# A table of crystals that contain titanium with their formation energy and volume per atom

For 16 crystals that contain titanium, the table gives the formation energy and volume per atom. These are calculated values, obtained with PBEsol in GPAW 26.7.0.

| crystal | structure | formation energy (eV/atom) | volume per atom (Å³) |
|---|---|---|---|
| Ba3Ti2SnO9 | P4/mmm | -2.88 | 13.1 |
| TiGeO4 | Cmmm | -2.42 | 10.0 |
| TiMnO3 | R3c | -2.35 | 10.5 |
| TiPb3O6 | P4/mmm | -1.56 | 13.6 |
| CsTiI2Cl | P4/mmm | -1.33 | 33.0 |
| TiWN2 | Pmm2 | -1.22 | 9.7 |
| ZrTiS4 | P-4m2 | -1.21 | 18.8 |
| TiPdGe | P-62m | -0.75 | 15.3 |
| ScTiC2 | R-3m | -0.57 | 11.0 |
| ZrTi3Si2Ge2 | Pmm2 | -0.56 | 15.8 |
| Zr2TiTaSi4 | Pmm2 | -0.56 | 16.2 |
| Ti2Ru2CN | I-4m2 | -0.44 | 11.5 |
| TiZn | CsCl type | -0.21 | 14.9 |
| TiTaW2Mo4 | R-3m | -0.14 | 15.6 |
| TiCu | Pnma | -0.05 | 14.0 |
| BaTiCuH6 | F-43m | -0.03 | 12.1 |

The volume per atom ranges from 9.7 Å³ for TiWN2 up to 33.0 Å³ for CsTiI2Cl. For these crystals, the formation energy does not rise or fall in any regular way with the volume per atom.